**Calculated formation energy and mean nearest-neighbour distance across crystals that contain tin**

The table below collects the calculated formation energy and mean nearest-neighbour distance of 14 crystals that contain tin, obtained with PET-OMat-S in UPET 0.3.1.

| crystal | structure | formation energy (eV/atom) | mean nearest-neighbour distance (Å) |
|---|---|---|---|
| Ti2Ni2SiSn | Pmn2_1 | -0.5578 | 2.43 |
| WSnS4 | P-4m2 | -0.4749 | 2.49 |
| Ge3Sn | Pmn2_1 | 0.0325 | 2.54 |
| SiGe6Sn5 | P31m | 0.0432 | 2.58 |
| Fe2CoSn | F-43m | 0.0085 | 2.59 |
| BaLi2SnSe4 | P-42_1m | -0.9335 | 2.66 |
| Ni3Pd3Sn2 | Pmm2 | -0.2787 | 2.66 |
| Li2MgGe2Sn | R3m | -0.2396 | 2.67 |
| CuAgAu3Sn3 | P3m1 | -0.0973 | 2.73 |
| Cs2SnCl6 | Fm-3m | -1.7213 | 2.77 |
| Sn2Sb2Te4Se | Cm | -0.1987 | 2.91 |
| Y2ZnPdSn4 | P4/mmm | -0.5473 | 3.15 |
| In2Sn | antifluorite | 0.0106 | 3.15 |
| CsRbCdSnI6 | P2/m | -1.0572 | 3.23 |

Within this set, knowing the formation energy gives no clear indication of the mean nearest-neighbour distance. Splitting the table, the 3 crystals that contain germanium average -0.0546 eV/atom in formation energy, and the rest -0.5316 eV/atom.

These calculations leave open whether all of the crystals can be made. Some of them exist only on paper.